To get a feel for how such data can be read, we start from a table of 17 crystals that contain magnesium. Their band gaps were calculated with G0W0@PBE in VASP. The structures used here were not relaxed with the same method but had been relaxed beforehand with r2SCAN. The mean atomic mass is listed only for comparison, since it can be found from the formula without any calculation.

| crystal | structure | mean atomic mass (u) | band gap (eV) |
|---|---|---|---|
| Mg2C | antifluorite | 20.2 | 1.248 |
| MgGeN2 | P3m1 | 31.2 | 1.336 |
| MgZrO3 | cubic perovskite | 32.7 | 1.549 |
| Mg4CBr4 | I4/mmm | 47.6 | 1.582 |
| MgSnS3 | Cm | 47.8 | 1.703 |
| Mg2TeS | P4/mmm | 52.1 | 1.933 |
| MgSnO3 | P4mm | 38.2 | 2.613 |
| MgZn3O4 | P3m1 | 35.6 | 2.648 |
| MgZn2Se2S | P3m1 | 57.5 | 2.724 |
| MgSe | rock salt | 51.6 | 2.885 |
| MgBe3Te4 | P-43m | 70.2 | 2.954 |
| MgH2 | Pnma | 8.8 | 3.342 |
| MgZnO2 | P3m1 | 30.4 | 3.584 |
| La2MgO4 | I4/mmm | 52.3 | 3.959 |
| LaYMgO4 | I4mm | 45.2 | 4.242 |
| Ba2MgB2O6 | R-3m | 37.9 | 6.882 |
| MgO | rock salt | 20.2 | 7.348 |

Sorting the table by band gap leaves the values of mean atomic mass in no recognisable order, so the two appear unrelated in this set. Among the crystals listed, 8 contain oxygen. Their band gap averages 4.103 eV, compared with 2.190 eV for the others. Reading down the column, we find that the band gap is largest for MgO, at 7.348 eV, and smallest for Mg2C, at 1.248 eV.